VASP calculations at the PBE level were carried out for 10 point defects in crystals that contain magnesium, and the resulting maximum shift of a host atom and maximum gap near the Fermi level are tabulated below.

| crystal | crystal structure | defect | max. shift of a host atom (Å) | max. gap near the Fermi level (eV) |
|---|---|---|---|---|
| Mg6ZnCdO8 | P4/mmm | Cd-on-Mg antisite (site 1 of 3), cell of 32 atoms | 0.137 | 1.14 |
| MgZnO2 | Cmmm | Zn vacancy, cell of 31 atoms | 0.321 | 2.08 |
| MgSnP2 | I-42d | Sn vacancy, cell of 31 atoms | 0.071 | 0.68 |
| MgTe | zinc blende | H interstitial, cell of 33 atoms | 0.689 | 2.30 |
| MgZn3O4 | P-43m | Cu interstitial, cell of 33 atoms | 0.826 | 1.18 |
| MgZnCd2O4 | Pm | Zn-on-Cd antisite (site 1 of 2), cell of 32 atoms | 0.210 | 0.56 |
| Mg2SiSnN4 | I-4 | Mg vacancy (site 1 of 2), cell of 31 atoms | 0.204 | 0.83 |
| MgCd3SeS3 | R3m | Se-on-S antisite (next to 1 Cd and 3 Mg), cell of 32 atoms | 0.095 | 0.97 |
| Mg4CdO5 | R-3m | F interstitial, cell of 41 atoms | 1.841 | 0.83 |
| MgZn2CdS4 | Pm | Mg-on-Zn antisite (site 1 of 2), cell of 32 atoms | 0.081 | 2.01 |

For these crystals, the maximum gap near the Fermi level cannot be judged from the maximum shift of a host atom, as no clear trend is seen. Among the crystals listed, the F interstitial in Mg4CdO5 has the largest maximum shift of a host atom, at 1.841 Å, and the Sn vacancy in MgSnP2 the smallest, at 0.071 Å.